For this screening we calculated the work function and density of states near the Fermi level of 12 films that contain iridium using PBE as implemented in Quantum ESPRESSO, and the results are collected in the table.

| crystal | crystal structure | film | work function (eV) | DOS within 0.2 eV of the Fermi level (states/eV per atom) |
|---|---|---|---|---|
| Ir2B3(100) | C2/m | 5.2 Å | 5.56 | 0.3 |
| Co2IrRuSi4(001) | – | 9 Å, Ru at the surface | 4.48 | 0.5 |
| NiIrSi2(100) | Pmn2_1 | 12.2 Å | 4.85 | 0.3 |
| IrRu(001) | Pmmn | 4.7 Å | 4.87 | 2.1 |
| IrMo(100) | Pmma | 11.1 Å | 4.81 | 0.9 |
| Cu2Ir(001) | – | 11 Å, Ir at the surface | 5.63 | 1.0 |
| MnIrSi(010) | Pnma | 5.8 Å | 4.70 | 0.7 |
| NiIrRu2Ge2(001) | P-4m2 | 12.5 Å | 4.56 | 1.5 |
| IrWO5(110) | Amm2 | 6.8 Å | 6.50 | 0.4 |
| Zr2Al3Ir3(100) | – | 8 Å, Ir at the surface | 4.15 | 0.7 |
| Al3PtIr(11-20) | P3m1 | 6.3 Å | 4.75 | 0.4 |
| Ni2CuIr(110) | Pmmm | 6.4 Å | 5.13 | 1.6 |

The work function does not follow the density of states near the Fermi level in any obvious way here. IrWO5(110) stands out with the largest work function in the table (6.50 eV), and Zr2Al3Ir3(100) has the smallest work function (4.15 eV).